### The elastic constant C11 and elastic constant C13 of crystals of four elements

The table below gives the elastic constant C11 and elastic constant C13 of 14 crystals of four elements, calculated with PBEsol in the unnamed plane-wave code.

| crystal | C11 (GPa) | C13 (GPa) |
|---|---|---|
| ZrNbMo2N4 (P4/mmm) | 465.72 | 140.3 |
| HfTi2C2N (P-3m1) | 529.18 | 139.4 |
| HfMoCN (P3m1) | 523.19 | 120.3 |
| Mn2AlAgO4 (I-42m) | 148.57 | 115.8 |
| ZrNbCN (I4_1md) | 625.86 | 113.0 |
| Na2TaNbO6 (R3) | 232.29 | 76.2 |
| B5SbAsP3 (R3m) | 308.31 | 45.4 |
| AlIn3As3N (P3m1) | 103.03 | 43.3 |
| Ca2GaAgSe4 (I-42m) | 46.52 | 40.2 |
| Zn2HgTe2Se (P3m1) | 81.61 | 32.2 |
| MgInAsSe (R3m) | 86.97 | 30.7 |
| BaSr3Sb2O (I4mm) | 84.50 | 22.5 |
| Ba2FeHgS4 (P4/mmm) | 86.46 | 17.3 |
| Cs2AuPBr6 (P4/mmm) | 73.68 | 15.0 |

At 140.3 GPa, the elastic constant C13 of ZrNbMo2N4 is the highest in the table. The elastic constant C13 of Cs2AuPBr6, at 15.0 GPa, is the lowest. On the whole, a higher elastic constant C11 goes with a higher elastic constant C13.

The tendency does not hold for Ba2FeHgS4 and Ca2GaAgSe4. Here the crystal with the higher elastic constant C11, Ba2FeHgS4 (86.46 GPa against 46.52 GPa), has the lower elastic constant C13 (17.3 GPa against 40.2 GPa). Averaged over the 3 crystals that contain carbon, the elastic constant C13 is 124.2 GPa. For the others the mean is 52.6 GPa.